This table gives calculated values of the ionisation energy and minimum direct gap for 10 films with (001) faces. All calculations were carried out with LDA in CP2K 2026.2. Before these calculations, all structures were relaxed using r2SCAN.

| crystal | crystal structure | film | ionisation energy (eV) | minimum direct gap (eV) |
|---|---|---|---|---|
| NaMgF3(001) | Pnma | 8.0 Å | 8.331 | 5.59 |
| MgInBr3(001) | Pnma | 7.6 Å | 6.502 | 3.35 |
| ScGaO3(001) | Pnma | 5.0 Å | 6.897 | 2.85 |
| TiO2(001) | C2/m | 6.3 Å | 7.219 | 2.64 |
| CsAgCl2(001) | Cmcm | 8.3 Å | 5.614 | 2.42 |
| CaSe(001) | rock salt | 8.8 Å | 5.066 | 2.17 |
| Na4ZnCdS4(001) | I222 | 16.3 Å | 4.940 | 1.89 |
| Na3SbS4(001) | I-43m | 14.2 Å | 6.194 | 1.88 |
| KNaTe(001) | Pnma | 18.5 Å | 3.770 | 1.74 |
| Cs2Se(001) | Pnma | 10.7 Å | 2.892 | 1.45 |

There is a general tendency for the ionisation energy to rise with the minimum direct gap: a larger minimum direct gap mostly goes with a higher ionisation energy. The trend does not hold everywhere. Compare MgInBr3(001) and TiO2(001), with a minimum direct gap of 3.35 eV and 2.64 eV respectively. Although MgInBr3(001) has the larger minimum direct gap, its ionisation energy of 6.502 eV is lower than the 7.219 eV found for TiO2(001).